Computed values of formation energy and density for crystals of space group C2/m

Calculations with PBE+D3(BJ) in the unnamed plane-wave code yield the formation energy and density of 20 crystals of space group C2/m, which the table collects.

```
crystal       formation energy (eV/atom)  density (g/cm³)
Bi2Sb4Te9                         -0.160             7.06
Sb4Te3S3                          -0.191             5.67
InBiTe3                           -0.224             7.32
Bi2Sb2Te3Se3                      -0.252             7.13
Bi2Sb2Te3S3                       -0.264             6.55
Cd2Ge2P3Cl3                       -0.297             4.53
HfPt3Te8                          -0.385             9.54
PtSnSe2S2                         -0.413             6.59
HfPt2Te6                          -0.443             9.31
SnSeS                             -0.450             5.25
NbTe2                             -0.466             7.70
GaInSe2                           -0.474             5.80
IrBr3                             -0.481             6.82
PtSnS4                            -0.514             5.97
VPtSe2S2                          -0.517             6.90
BiBr                              -0.615             6.97
Zr2Hg2P3Cl3                       -0.647             5.76
HfSnSeS3                          -0.999             5.67
HfTeSe                            -1.066             7.96
HfWSi2O8                          -2.521             6.15
```

The formation energy ranges from -2.521 eV/atom for HfWSi2O8 to -0.160 eV/atom for Bi2Sb4Te9. The formation energy does not follow the density in any recognisable way within this table. Averaged over the 5 crystals that contain hafnium, the formation energy is -1.083 eV/atom. Over the remaining crystals it is -0.398 eV/atom.